**Elastic constant C44, elastic constant C13 and density in crystals that contain germanium**

The values in the following table are the elastic constant C44, elastic constant C13 and density of 11 crystals that contain germanium. I obtained them from PET-MAD-S 1.6 calculations carried out in UPET.

```
crystal,structure,C44 (GPa),C13 (GPa),density (g/cm³)
Ge4Sn,I-4m2,39.4,39,5.4
Zr4Ge3Sn,P3m1,46.0,73,6.5
Ru4GeSn3,R3,55.3,90,10.4
CuAg3Ge4P4S4,R3m,28.9,46,4.6
Ge2TeSe,P4/mmm,23.3,9,5.9
Ti3AlGe2,P6_3/mmc,103.0,92,5.0
GeSn2Pb,P3m1,16.2,26,6.4
Si4GeC5,I-4,223.8,124,3.8
Si4GePbN8,R3m,172.2,80,6.2
GeSnS2,P4/mmm,18.1,15,4.7
TiWGeC,R3m,80.9,90,9.8
```

The highest density in the table belongs to Ru4GeSn3 (10.4 g/cm³), the lowest to Si4GeC5 (3.8 g/cm³). Knowing the elastic constant C44 of a crystal in this table tells little about its density.